**Comparing elastic constant C11, mean nearest-neighbour distance and shear modulus in crystals of two elements**

Using VASP with revTPSS, the elastic constant C11, mean nearest-neighbour distance and shear modulus were calculated for 15 crystals of two elements. The table below shows what came out.

| crystal | C11 (GPa) | mean nearest-neighbour distance (Å) | shear modulus (GPa) |
|---|---|---|---|
| CuI (zinc blende) | 55 | 2.5947 | 14 |
| RbF (rock salt) | 55 | 2.8451 | 14 |
| CuCl (zinc blende) | 60 | 2.3209 | 5 |
| Sn3As4 (P-43m) | 61 | 2.6553 | 23 |
| InAs (zinc blende) | 75 | 2.6500 | 25 |
| GeSn (zinc blende) | 80 | 2.6583 | 30 |
| Ge3As4 (P-43m) | 84 | 2.4827 | 30 |
| PbTe (rock salt) | 120 | 3.2446 | 25 |
| PbSe (rock salt) | 135 | 3.0716 | 28 |
| Si3Sn (P-4m2) | 144 | 2.4373 | 46 |
| Si3Ge (P-4m2) | 175 | 2.3715 | 59 |
| YAs (rock salt) | 196 | 2.8981 | 55 |
| GaNi (CsCl type) | 207 | 2.4812 | 53 |
| AlNi (CsCl type) | 225 | 2.4770 | 81 |
| BeNi (CsCl type) | 275 | 2.2359 | 105 |

Comparing any two crystals in the table, the one with the higher shear modulus will usually have the higher elastic constant C11 too. This is a general pattern rather than a rule without exceptions. GeSn does not follow this pattern. Its shear modulus of 30 GPa is higher than the 25 GPa of PbTe, yet its elastic constant C11, 80 GPa, is lower than that of PbTe (120 GPa). If we pick out the 3 crystals that contain nickel, their mean shear modulus comes to 80 GPa. The others have a mean shear modulus of 30 GPa.